Volume per atom, band gap and reflectance at 589 nm for a set of crystals that contain hydrogen

Below, 8 crystals that contain hydrogen are compared by their volume per atom, band gap and reflectance at 589 nm. Every entry is a calculated result, obtained with r2SCAN in VASP 6.6.1.

| crystal | structure | volume per atom (Å³) | band gap (eV) | reflectance at 589 nm (%) |
|---|---|---|---|---|
| TiSnH6 | Fm-3m | 13.0 | 0.00 | 8.66 |
| CaH2 | fluorite | 13.3 | 0.57 | 11.29 |
| Ca4H7F | P-43m | 13.3 | 1.55 | 10.15 |
| CaHF | P4/nmm | 13.4 | 3.10 | 6.95 |
| CaHF | P4_222 | 13.4 | 3.80 | 7.03 |
| CaHF | P-43m | 13.4 | 4.16 | 6.93 |
| CaHF | half-Heusler | 13.4 | 5.15 | 6.38 |
| Ca4H3F5 | P-43m | 13.4 | 5.35 | 5.72 |

Crystals with a larger band gap tend to have a lower reflectance at 589 nm. The tendency does not hold for CaH2 and TiSnH6: CaH2 has the larger band gap, 0.57 eV against 0.00 eV, but a higher reflectance at 589 nm, 11.29 % against 8.66 %. The reflectance at 589 nm ranges from 5.72 % for Ca4H3F5 to 11.29 % for CaH2.